The table below lists the band gap and formation energy of 11 crystals that contain tellurium, all calculated with PBEsol in VASP. It is well known that PBEsol usually underestimates band gaps compared with measurement.

```
crystal      structure  band gap (eV)  formation energy (eV/atom)
GeBi2Te2S2       I-4m2           0.00                      −0.094
Ba2TiTe4        I4/mmm           0.00                      −1.224
Sc2GeTe2SeS       Imm2           0.00                      −0.997
Sc4Te          P-42_1c           0.00                      −0.416
InAuTeSe           R3m           0.00                      −0.167
Na6TeC            Pmmm           0.00                       0.258
SrTa2Ag2Te7     I4/mmm           0.00                      −0.165
Sr2NbBiTe6       P-3m1           0.00                      −0.567
Pb3Te2Se         P-6m2           0.53                      −0.374
Au2Ge2Te5         P3m1           0.00                      −0.079
ZnCdSn6Te8      I4/mmm           0.00                      −0.251
```

The formation energy spans from −1.224 eV/atom for Ba2TiTe4 to 0.258 eV/atom for Na6TeC. Knowing the formation energy of a crystal here tells us little about its band gap.